Table: distance to the site's neighbours and change in volume per atom, point defects in crystals that contain scandium

The table lists distance to the site's neighbours and change in volume per atom for 13 point defects in crystals that contain scandium, all calculated with PET-OMAD-S in UPET.

| crystal | crystal structure | defect | mean distance to neighbours (Å) | change in volume (%) |
|---|---|---|---|---|
| LiScSn | half-Heusler | Pb-doped, cell of 24 atoms | 2.9549 | 4.6 |
| ScAgSn | P-62m | 16.7% Pb | 3.1866 | 4.1 |
| Sc2PBr3 | P4/mmm | Te-doped, cell of 24 atoms | 2.8977 | 3.1 |
| ScTiN2 | P3m1 | 5.56% S | 2.3848 | 3.1 |
| Ca2Sc2P2C | P-6m2 | 25% Ge | 3.0091 | 1.7 |
| Sc5InN6 | P2/m | C-doped, cell of 24 atoms | 2.2534 | 1.1 |
| ScTaPd6 | P4/mmm | Cd-doped, cell of 32 atoms | 2.8311 | 0.1 |
| YScInN3 | Cmcm | O-doped, cell of 24 atoms | 2.3921 | 0.0 |
| Sc4Al2InN7 | R3m | 4.76% O | 2.2576 | 0.0 |
| Sc2Nb2BC | Cm | 12.5% Hf | 2.3013 | −0.3 |
| YSc4N5 | I4/mmm | 10% O | 2.3330 | −0.7 |
| ScN | rock salt | 3.7% Ti | 2.1465 | −0.8 |
| Sc3InN4 | R-3m | Zn-doped, cell of 32 atoms | 2.2846 | −1.2 |

Of all entries, Pb-doped LiScSn shows the largest change in volume per atom (4.6 %) and Zn-doped Sc3InN4 the smallest (−1.2 %). The distance to the site's neighbours broadly follows the change in volume per atom: a larger change in volume per atom usually comes with a larger distance to the site's neighbours. The trend fails for C-doped Sc5InN6 and YSc4N5 with 10% O. Although the change in volume per atom of C-doped Sc5InN6 is larger (1.1 %, against −0.7 %), its distance to the site's neighbours is smaller, at 2.2534 Å against 2.3330 Å. Taking only the 7 crystals that contain nitrogen gives a mean change in volume per atom of 0.2 %. All other entries give 2.2 %.